The table below lists 9 films that contain lanthanum with their work function and density of states near the Fermi level, all calculated with PBE in CP2K 2026.2. All calculations start from structures relaxed with PBEsol.

\begin{tabular}{lrrrr}
\hline
crystal & crystal structure & film & work function (eV) & DOS within 0.2 eV of the Fermi level (states/eV per atom) \\
\hline
LaO(110) & rock salt & 7.2 Å & 2.357 & 0.737 \\
LaPd3(111) & Cu3Au type & 4.8 Å & 3.207 & 0.351 \\
LaYMn2As2(100) & – & 8 Å, Y at the surface & 3.212 & 0.876 \\
LaSi2(100) & I4\_1/amd & 6.4 Å & 3.570 & 0.621 \\
LaAl2Pd2(100) & P4/nmm & 6.6 Å & 3.694 & 0.696 \\
LaTiAl4(11-20) & P6/mmm & 8.9 Å & 3.961 & 0.632 \\
LaRu2As2(100) & I4/mmm & 6.3 Å & 3.966 & 0.749 \\
LaRu3SiSb(11-20) & P-6m2 & 8.6 Å & 4.016 & 1.068 \\
LaB6(111) & Pm-3m & 9.5 Å & 4.146 & 0.074 \\
\hline
\end{tabular}

For the density of states near the Fermi level, the range runs from 0.074 states/eV per atom for LaB6(111) up to 1.068 states/eV per atom for LaRu3SiSb(11-20). We see no clear link between the work function and the density of states near the Fermi level for these crystals. A good pair to compare is LaTiAl4(11-20) and LaRu3SiSb(11-20). Their work functions are close, at 3.961 eV and 4.016 eV, while their densities of states near the Fermi level are well apart, at 0.632 states/eV per atom and 1.068 states/eV per atom.